For a first look at indium-doped crystals, the table shows the maximum gap near the Fermi level and maximum atomic spin moment of 7 of them, as calculated with r2SCAN in VASP. The crystal structures themselves come from an earlier relaxation with PBE, a separate method.

\begin{tabular}{lrrrr}
\hline
crystal & crystal structure & defect & max. gap near the Fermi level (eV) & max. spin moment of an atom (μB) \\
\hline
Si5GeN8 & I-4 & In-doped, cell of 28 atoms & 3.0 & 0.092 \\
CdPtF6 & R-3 & In-doped, cell of 32 atoms & 2.4 & 0.173 \\
WMoPb2O8 & I-4 & In-doped, cell of 24 atoms & 1.5 & 0.444 \\
Zn4TeSe3 & P-43m & In-doped, cell of 32 atoms & 1.0 & 0.206 \\
SiGeO4 & I-4 & In-doped, +2.25\% biaxial strain in the (001) plane, cell of 24 atoms & 4.2 & 0.169 \\
Ge3N4 & Fd-3m & In-doped, cell of 28 atoms & 1.7 & 0.109 \\
ZrMnO3 & R3c & In-doped, cell of 40 atoms & 1.3 & 4.480 \\
\hline
\end{tabular}

Crystals with a larger maximum atomic spin moment mostly have a smaller maximum gap near the Fermi level. The trend is not followed by In-doped CdPtF6 and In-doped Ge3N4. The maximum atomic spin moment of In-doped CdPtF6 is larger (0.173 μB, against 0.109 μB for In-doped Ge3N4), while the maximum gap near the Fermi level of In-doped CdPtF6, at 2.4 eV, is larger than the 1.7 eV of In-doped Ge3N4. The maximum atomic spin moment runs from 0.092 μB for In-doped Si5GeN8 up to 4.480 μB for In-doped ZrMnO3.